Using r2SCAN in the unnamed plane-wave code, we computed the density of states near the Fermi level and change in volume per atom of 13 nitrogen-doped crystals. The table summarizes what came out.

| crystal | crystal structure | defect | DOS within 0.4 eV of the Fermi level (states/eV per atom) | change in volume (%) |
|---|---|---|---|---|
| Sc2C | CdI2 type | N-doped, cell of 27 atoms | 0.76 | -1.4 |
| CuO | P4_2/mmc | N-doped, cell of 32 atoms | 0.54 | -0.4 |
| InAs | rock salt | N-doped, cell of 32 atoms | 0.40 | -1.5 |
| Nb3S4 | P6_3/m | N-doped, cell of 28 atoms | 0.40 | -2.8 |
| Cu3AsSe4 | I-42m | N-doped, cell of 32 atoms | 0.37 | -4.1 |
| NbC | rock salt | N-doped, cell of 54 atoms | 0.35 | -0.1 |
| Nb4O5 | P4_2/nmc | N-doped, cell of 36 atoms | 0.33 | -0.2 |
| Ta6AlSiC4 | P-6m2 | N-doped, cell of 48 atoms | 0.32 | -0.1 |
| SrCu2O3 | Cmmm | N-doped, cell of 36 atoms | 0.32 | 0.2 |
| NbO | Pm-3m | N-doped, cell of 24 atoms | 0.32 | 0.1 |
| ZrTa4C5 | R-3m | N-doped, cell of 40 atoms | 0.28 | -0.3 |
| In2CO | P3m1 | N-doped, cell of 36 atoms | 0.16 | -0.1 |
| Si4Ge3Sn4C5 | Pm | N-doped, cell of 32 atoms | 0.11 | 0.2 |

- The highest density of states near the Fermi level in the table belongs to N-doped Sc2C, and the lowest density of states near the Fermi level belongs to N-doped Si4Ge3Sn4C5.
- In most rows, a larger change in volume per atom is paired with a lower density of states near the Fermi level. Treat this as a tendency, not a rule.
- When N-doped Sc2C and N-doped Cu3AsSe4 are compared, the tendency is reversed: N-doped Sc2C has the larger change in volume per atom, -1.4 % against -4.1 %, yet its density of states near the Fermi level is higher, 0.76 states/eV per atom against 0.37 states/eV per atom.
- A second exception is N-doped NbC, which has a larger change in volume per atom than N-doped ZrTa4C5 (-0.1 % against -0.3 %), yet its density of states near the Fermi level is higher than that of N-doped ZrTa4C5 (0.35 states/eV per atom against 0.28 states/eV per atom).